**Crystals that contain selenium, calculated minimum direct gaps**

The following minimum direct gaps values were obtained from VASP calculations with TPSS. The set comprised 9 crystals that contain selenium. All calculations used structures previously relaxed at the PBEsol level. The mean atomic mass was not a result of the calculations. It followed from the chemical formula.

| crystal | minimum direct gap (eV) | mean atomic mass (u) |
|---|---|---|
| Pb4TeSe3 (R-3m) | 0.417 | 149.2 |
| MgCd5Te3Se3 (P3m1) | 0.578 | 100.5 |
| CdSe (zinc blende) | 0.819 | 95.7 |
| ZrSe2 (Pca2_1) | 0.832 | 83.1 |
| Sn4Se3S5 (Cm) | 0.743 | 72.7 |
| Zn2SeS (R3m) | 1.728 | 60.4 |
| Zn2SeS (Cm) | 1.875 | 60.4 |
| MgZnSeS (P3m1) | 2.115 | 50.2 |
| SnSeO4 (C2/c) | 2.794 | 43.6 |

The largest minimum direct gap in the table belonged to SnSeO4, at 2.794 eV, and the smallest to Pb4TeSe3, at 0.417 eV. A higher mean atomic mass mostly went together with a smaller minimum direct gap. CdSe and Sn4Se3S5 went against this trend. CdSe had the higher mean atomic mass of the two (95.7 u against 72.7 u), yet its minimum direct gap was larger: 0.819 eV against 0.743 eV.